## Calculated net spin moment per atom and density of states near the Fermi level of films with (001) faces

The table below lists the net spin moment per atom and density of states near the Fermi level of 8 films with (001) faces, all calculated with PBE in GPAW.

```
crystal,crystal structure,film,net moment per atom (μB),DOS within 0.2 eV of the Fermi level (states/eV per atom)
GaMo4S8(001),F-43m,14.7 Å,0.06,0.43
MnGaGe(001),P4/nmm,11.7 Å,0.75,0.50
MnS2(001),Pa-3,8.3 Å,0.76,0.53
NiO(001),rock salt,12.6 Å,0.82,0.74
MnSi(001),P2_13,4.5 Å,1.11,0.63
FeCo4(001),Immm,18.9 Å,1.85,1.04
Fe2Co5(001),–,"12 Å, Fe at the surface",1.99,1.21
Fe5Co2(001),–,"10 Å, Co at the surface",2.26,1.00
```

The net spin moment per atom ranges from 0.06 μB for GaMo4S8(001) up to 2.26 μB for Fe5Co2(001). There is a tendency for the density of states near the Fermi level and the net spin moment per atom to rise together: crystals with a higher density of states near the Fermi level usually have a larger net spin moment per atom. One exception: NiO(001) has a higher density of states near the Fermi level than MnSi(001) (0.74 states/eV per atom against 0.63 states/eV per atom), while its net spin moment per atom is smaller (0.82 μB against 1.11 μB). Averaged over the 3 crystals that contain iron, the net spin moment per atom is 2.03 μB, compared with 0.70 μB for the remaining crystals.